## Results for crystals that contain antimony: effective electron mass and formation energy

So far I have finished 9 crystals that contain antimony. The table shows their effective electron mass and formation energy, all calculated with rVV10 in the unnamed code.

| crystal | electron mass (mₑ) | formation energy (eV/atom) |
|---|---|---|
| BiSbTeSe2 (R3m) | 0.1 | −0.2381 |
| Hg3Sb2S2Cl8 (C2/m) | 1.6 | −0.8137 |
| SnBiSbS4 (R3m) | 0.2 | −0.4736 |
| ScGeSnSbSe3S2 (P3m1) | 0.6 | −0.7183 |
| GeBi2Sb2S7 (P3m1) | 0.2 | −0.4173 |
| GeBiSb3S7 (P3m1) | 0.2 | −0.3914 |
| ScPbSbBr2 (P-6m2) | 0.3 | −0.5143 |
| NbPb2SbO6 (Pmm2) | 0.5 | −1.7991 |
| Sc3GeSbS7 (P3m1) | 1.4 | −1.3871 |

Among these results, BiSbTeSe2 has the smallest effective electron mass (0.1 mₑ) and Hg3Sb2S2Cl8 the largest effective electron mass (1.6 mₑ). Broadly, a crystal with a larger effective electron mass has a lower formation energy in these results. The trend does not hold for Hg3Sb2S2Cl8 and NbPb2SbO6. Although the effective electron mass of Hg3Sb2S2Cl8 is larger (1.6 mₑ compared with 0.5 mₑ), its formation energy of −0.8137 eV/atom is higher than the −1.7991 eV/atom of NbPb2SbO6. The 4 crystals that contain bismuth have a mean effective electron mass of 0.2 mₑ, while the others average 0.9 mₑ.